## Log entry: minimum optical phonon frequency and maximum zone-centre phonon frequency without LO shift of crystals of three elements

Table of minimum optical phonon frequency and maximum zone-centre phonon frequency without LO shift for 10 crystals of three elements. The calculations were done in VASP 6.6.1 with PBEsol.

```
crystal            min. optical phonon at Γ (cm⁻¹)  max. phonon at Γ, no LO shift (cm⁻¹)
HfTiN2 (Pmmn)                               130.06                                 583.1
YTaO4 (C2/c)                                116.85                                 806.3
TiGeO3 (R-3)                                100.82                                 676.7
TiTaGe2 (Pmmm)                               96.20                                 226.1
Hf2NiRu (P4/mmm)                             83.79                                 185.5
ScAuSe2 (P3m1)                               65.11                                 276.3
Ga2BiAs (P-4m2)                              42.84                                 222.9
Ga3InSb4 (Amm2)                              30.33                                 211.6
Sn2PbTe3 (P-3m1)                             27.62                                 132.1
Co2MoGe (Heusler)                           -71.04                                 201.0
```

HfTiN2 comes out with the highest minimum optical phonon frequency, 130.06 cm⁻¹. The lowest minimum optical phonon frequency belongs to Co2MoGe, at -71.04 cm⁻¹. There is a general tendency for a higher maximum zone-centre phonon frequency without LO shift to come with a higher minimum optical phonon frequency. Not every pair follows it. For Ga2BiAs the maximum zone-centre phonon frequency without LO shift is 222.9 cm⁻¹ and for Hf2NiRu it is 185.5 cm⁻¹, but the minimum optical phonon frequency of Ga2BiAs (42.84 cm⁻¹) is lower than that of Hf2NiRu (83.79 cm⁻¹). Splitting the table: the 3 crystals that contain titanium average 109.03 cm⁻¹ in minimum optical phonon frequency, the rest 42.21 cm⁻¹. The table gives the phonon frequencies. Keep in mind that a negative number here is an imaginary frequency, which means the structure is unstable in this form.